## Density and mean nearest-neighbour distance for a set of crystals that contain fluorine

Listed below are 8 crystals that contain fluorine together with their density and mean nearest-neighbour distance, as calculated in MACE 0.3.16 at the MACE-MPA-0 level. The mean atomic mass is simply read off from the formula of each crystal, not obtained from the calculations.

| crystal | density (g/cm³) | mean nearest-neighbour distance (Å) | mean atomic mass (u) |
|---|---|---|---|
| La2Lu2N3F3 (Pm) | 7.5 | 2.291 | 72.7 |
| BaF2 (Pnma) | 5.2 | 2.667 | 58.4 |
| SrCdF4 (R-3m) | 5.0 | 2.410 | 46.0 |
| InF3 (R-3c) | 4.4 | 2.108 | 43.0 |
| KIn2MoF6 (Fm-3m) | 4.0 | 2.382 | 47.9 |
| Rb2KCrF6 (Fm-3m) | 3.4 | 2.269 | 37.6 |
| Ca3ZnF8 (Cmmm) | 3.0 | 2.168 | 28.1 |
| K2MnF4 (I4/mmm) | 2.8 | 2.287 | 29.9 |

- As a general trend, a crystal with a larger mean nearest-neighbour distance tends to have a higher mean atomic mass too.
- One case running against this is SrCdF4, whose mean nearest-neighbour distance (2.410 Å) exceeds that of La2Lu2N3F3 (2.291 Å) while its mean atomic mass (46.0 u) is lower than that of La2Lu2N3F3 (72.7 u).
- For the mean nearest-neighbour distance, the extremes are BaF2 (2.667 Å) and InF3 (2.108 Å), the former being the largest and the latter the smallest.

A word of caution: calculations like these cannot establish that every crystal listed can be made, and some exist only on paper.